Using Quantum ESPRESSO 7.5 with PBEsol, maximum shift of a host atom and gap between filled and empty levels were computed for 14 point defects in crystals that contain zinc, and these values make up the table below.

\begin{tabular}{lrrrr}
\hline
crystal & crystal structure & defect & max. shift of a host atom (Å) & gap between filled and empty levels (eV) \\
\hline
ZnCd3S4 & Cm & S-on-Cd antisite (site 2 of 3), cell of 32 atoms & 1.599 & 0.9 \\
MgZn2O3 & P3m1 & Zn interstitial, cell of 37 atoms & 1.301 & 0.9 \\
Zn5Te4Se & Cm & Zn-on-Te antisite (site 4 of 4), cell of 30 atoms & 0.867 & 0.4 \\
ZnO & P4\_2/mnm & O interstitial, cell of 33 atoms & 0.778 & 1.0 \\
TiZnO3 & R-3 & Li interstitial, cell of 41 atoms & 0.335 & 0.0 \\
Zn2TeS & P3m1 & Zn vacancy (next to 3 S and 1 Te), cell of 35 atoms & 0.315 & 0.0 \\
Zn6Te5Se & P31m & Zn vacancy (site 3 of 3), cell of 35 atoms & 0.217 & 0.0 \\
ZnCd3Te4 & Amm2 & Zn vacancy, cell of 31 atoms & 0.216 & 0.0 \\
MgZn2Cd3O6 & P3m1 & Cd-on-Mg antisite, cell of 48 atoms & 0.185 & 0.0 \\
ZnCdSn2O6 & R3 & Cd-on-Zn antisite, cell of 40 atoms & 0.156 & 1.3 \\
Mn3Zn2O8 & P6\_3mc & Zn interstitial, cell of 27 atoms & 0.142 & 0.0 \\
Ti6ZnSn & P-6m2 & Ti vacancy (site 2 of 2), cell of 23 atoms & 0.092 & 0.0 \\
MgZnCd3Te5 & Cm & Mg-on-Cd antisite (site 2 of 3), cell of 30 atoms & 0.032 & 1.1 \\
MgZnSi2O6 & R3 & Zn-on-Mg antisite, cell of 40 atoms & 0.023 & 4.5 \\
\hline
\end{tabular}

The maximum shift of a host atom ranges from 0.023 Å for the Zn-on-Mg antisite in MgZnSi2O6 up to 1.599 Å for the S-on-Cd antisite in ZnCd3S4. Plotted against each other, maximum shift of a host atom and gap between filled and empty levels would show no clear trend in this table.